Below are the maximum gap near the Fermi level, distance to the site's neighbours, maximum atomic spin moment and change in volume per atom for 10 point defects in crystals that contain oxygen. All values are my own calculations, done with PBE in VASP 6.6.1.

| crystal | crystal structure | defect | max. gap near the Fermi level (eV) | mean distance to neighbours (Å) | max. spin moment of an atom (μB) | change in volume (%) |
|---|---|---|---|---|---|---|
| LiTaO3 | R-3 | 25% W | 3.6 | 2.00 | 0.648 | -0.81 |
| ZnCr2O4 | I4_1/amd | N-doped, cell of 28 atoms | 1.0 | 1.95 | 2.754 | -0.35 |
| TiO2 | Pbcn | N-doped, cell of 24 atoms | 1.3 | 2.02 | 0.503 | 0.97 |
| Mg3ZnO4 | P2_1/m | N-doped, cell of 32 atoms | 2.4 | 2.14 | 0.388 | 0.44 |
| TaNbO5 | Pmc2_1 | 5% N | 1.2 | 2.00 | 0.504 | 0.59 |
| ZrO2 | P4_2/nmc | Bi-doped, cell of 24 atoms | 3.0 | 2.22 | 0.162 | 3.19 |
| MgZnO2 | P3m1 | 5.56% N, +0.8% biaxial strain in the (0001) plane | 1.1 | 2.03 | 0.408 | -0.13 |
| LaYO3 | P3m1 | 16.7% Ti, −1.2% biaxial strain in the (0001) plane | 2.9 | 1.93 | 0.342 | -0.02 |
| GaInO3 | P6_3/mmc | Cd-doped, cell of 30 atoms | 1.1 | 2.19 | 0.141 | 3.42 |
| AlGaO3 | C2/m | 16.7% Zn | 2.9 | 1.94 | 0.166 | 1.82 |

- Cd-doped GaInO3 has the largest change in volume per atom in the table, 3.42 %, and LiTaO3 with 25% W has the smallest change in volume per atom, -0.81 %.
- On the whole, the maximum atomic spin moment is smaller where the change in volume per atom is larger.
- I note N-doped TiO2 against LaYO3 with 16.7% Ti as an exception: the change in volume per atom is 0.97 % vs. -0.02 %, so the change in volume per atom of N-doped TiO2 is larger, while its maximum atomic spin moment, 0.503 μB, is larger than the 0.342 μB I get for LaYO3 with 16.7% Ti.